For 12 platinum vacancies, the defect formation energy, density of states near the Fermi level, maximum shift of a host atom and outward shift of the neighbours below were calculated with r2SCAN in VASP.

| crystal | crystal structure | defect | defect formation energy (eV) | DOS within 0.4 eV of the Fermi level (states/eV per atom) | max. shift of a host atom (Å) | mean outward shift of neighbours (Å) |
|---|---|---|---|---|---|---|
| Pt2MoSi3 | Pmc2_1 | Pt vacancy (5-fold site), cell of 23 atoms | 2.631 | 0.195 | 0.190 | -0.08 |
| LiCdPtSn | F-43m | Pt vacancy, cell of 31 atoms | 1.863 | 0.248 | 0.155 | -0.08 |
| PdPt3Si3Ge | Pm | Pt vacancy (next to 1 Ge, 2 Pd, 2 Pt and 5 Si), cell of 31 atoms | 2.285 | 0.252 | 0.208 | -0.09 |
| Cu5Pt | Cmmm | Pt vacancy, cell of 35 atoms | 1.831 | 0.320 | 0.073 | -0.06 |
| Pd2Pt2SiGe | Pmmm | Pt vacancy, cell of 23 atoms | 1.493 | 0.327 | 0.099 | -0.03 |
| MnPtSb | half-Heusler | Pt vacancy, cell of 23 atoms | 2.073 | 0.336 | 0.136 | -0.10 |
| LiMg2Pt | Heusler | Pt vacancy, cell of 31 atoms | 3.099 | 0.337 | 0.102 | 0.05 |
| Cu3Pt | Cu3Au type | Pt vacancy, cell of 31 atoms | 1.403 | 0.409 | 0.046 | -0.05 |
| In2Pt | antifluorite | Pt vacancy, cell of 23 atoms | 0.405 | 0.419 | 0.057 | -0.06 |
| Pt7Sb | Fm-3m | Pt vacancy (next to 12 Pt), cell of 31 atoms | 0.944 | 0.935 | 0.052 | -0.05 |
| PtIr7 | Cmmm | Pt vacancy, cell of 31 atoms | 1.576 | 0.978 | 0.072 | -0.05 |
| PtRu | P4/mmm | Pt vacancy, cell of 31 atoms | 2.027 | 1.310 | 0.088 | -0.06 |

Where the maximum shift of a host atom is larger, the density of states near the Fermi level tends to be lower. An exception: the Pt vacancy in PtRu has a larger maximum shift of a host atom than the Pt vacancy in Cu3Pt (0.088 Å against 0.046 Å), and still its density of states near the Fermi level of 1.310 states/eV per atom is higher than that of the Pt vacancy in Cu3Pt, 0.409 states/eV per atom.

The tendency fails for the Pt vacancy in LiMg2Pt and the Pt vacancy in Cu5Pt too. With 0.102 Å against 0.073 Å, the maximum shift of a host atom of the Pt vacancy in LiMg2Pt is larger, yet its density of states near the Fermi level, 0.337 states/eV per atom, is higher than the 0.320 states/eV per atom found for the Pt vacancy in Cu5Pt. Of these, the Pt vacancy in PtRu has the highest density of states near the Fermi level (1.310 states/eV per atom) and the Pt vacancy in Pt2MoSi3 the lowest density of states near the Fermi level (0.195 states/eV per atom). Neutral defects only, with energies for exchange of atoms with the pure elements.